# Net spin moment per atom and band gap on the k-point mesh of crystals that contain nickel: Calculated Values

The table lists the net spin moment per atom and band gap on the k-point mesh of 8 crystals that contain nickel, calculated with r2SCAN in VASP. Before these calculations, all structures had been relaxed with PBE+U. Zero stands for any gap under 0.1 eV.

```
crystal,net moment per atom (μB),gap on the k-point mesh (eV)
NbMn2NiO8 (C2/c),0.583,0.00
NiSnSbF7 (Cmcm),0.356,0.00
Ni2Ag2F7 (C2/m),0.186,0.00
NiOs2O6 (R-3m),0.124,0.00
Na2NiCuF6 (P4mm),0.001,0.00
CrNi2P2O8 (P2_1/c),0.000,0.69
Cs6Ni2O5 (C2/m),0.000,1.27
Ni2As2O7 (C2/m),0.000,2.37
```

Where the band gap on the k-point mesh is larger, the net spin moment per atom is usually smaller.